Computed band gaps of crystals of space group Fm-3m

WC calculations with Quantum ESPRESSO were performed for 10 crystals of space group Fm-3m, and the resulting band gaps are given in the table. The geometries used here were obtained from an earlier relaxation with r2SCAN. The mean atomic mass column is determined by the formula of each crystal, not by the calculations.

| crystal | band gap (eV) | mean atomic mass (u) |
|---|---|---|
| Ca2LiReO6 | 1.69 | 36.9 |
| Sr2LiReO6 | 1.81 | 46.4 |
| Ba2LiReO6 | 1.98 | 56.4 |
| Ba2ZrHfO6 | 3.34 | 64.0 |
| BaSrHf2O6 | 3.70 | 67.8 |
| NiWPb2O6 | 0.96 | 75.3 |
| InCu6Sn | 0.00 | 76.9 |
| InPd6Sn | 0.00 | 109.0 |
| InAg6Sn | 0.00 | 110.1 |
| InAu6Sn | 0.00 | 176.9 |

In most cases, the mean atomic mass is lower where the band gap is larger. One counterexample is found in BaSrHf2O6, whose band gap is larger than that of Ca2LiReO6 (3.70 eV against 1.69 eV) while its mean atomic mass is higher (67.8 u against 36.9 u).